The following table holds calculated ionisation energy, electron affinity and minimum direct gap for 11 films with (11-20) faces. The calculations used AM05 and were run in SIESTA 5.4.2.

```
crystal           crystal structure    film  ionisation energy (eV)  electron affinity (eV)  minimum direct gap (eV)
LaLuO3(11-20)                  P3m1   7.5 Å                   3.920                    0.68                      3.5
CsClO3(11-20)                   R3m   9.5 Å                   6.181                    1.25                      4.9
Ca2SbBr(11-20)                P-6m2   7.9 Å                   3.513                    2.09                      1.6
LiTaO3(11-20)                   R-3  10.5 Å                   6.925                    2.82                      4.2
AlN(11-20)                 wurtzite   6.3 Å                   5.905                    2.97                      2.9
HgCdTe2(11-20)                 P3m1   4.6 Å                   5.326                    3.05                      2.3
ZnTe(11-20)                wurtzite  12.8 Å                   5.176                    3.17                      2.0
ZnCd2SeS2(11-20)               P3m1   4.1 Å                   5.837                    3.34                      2.5
Zn3Cd2S5(11-20)                 R3m   5.9 Å                   6.096                    3.56                      2.5
NaBiSeS(11-20)                  R3m   6.1 Å                   4.410                    3.72                      0.7
CdHgTeSe(11-20)                 R3m   6.7 Å                   5.155                    3.92                      1.2
```

The ionisation energy and the minimum direct gap mostly rise together: crystals with a higher ionisation energy usually show a larger minimum direct gap. Compare HgCdTe2(11-20) and LaLuO3(11-20): the first has the higher ionisation energy, 5.326 eV against 3.920 eV, but its minimum direct gap is smaller, 2.3 eV against 3.5 eV. Although the ionisation energy of CsClO3(11-20) (6.181 eV) is close to that of Zn3Cd2S5(11-20) (6.096 eV), their minimum direct gaps differ clearly, at 4.9 eV and 2.5 eV.